## Calculated bulk modulus and Poisson's ratio across crystals that contain vanadium

For 8 crystals that contain vanadium, the table gives the bulk modulus and Poisson's ratio that UPET yields at the PET-MAD-S 1.6+D3(BJ) level.

```
crystal	bulk modulus (GPa)	Poisson's ratio
NbVO5 (Pmn2_1)	116	0.345
TaNb2VO10 (P1)	131	0.334
VAlC2 (R3m)	174	0.329
TaVCdO6 (P-1)	114	0.304
V2CdO6 (Fm-3m)	222	0.302
V4AlGaBi2O16 (P1)	91	0.294
SrV2O6 (Fm-3m)	209	0.235
V2AuSbO7 (C2)	36	0.230
```

Across the table, the Poisson's ratio gives no clear guide to the bulk modulus. Of all entries, NbVO5 has the highest Poisson's ratio, at 0.345, and V2AuSbO7 has the lowest, at 0.230. Despite a similar Poisson's ratio, 0.304 for TaVCdO6 and 0.302 for V2CdO6, the two differ clearly in the bulk modulus: 114 GPa against 222 GPa.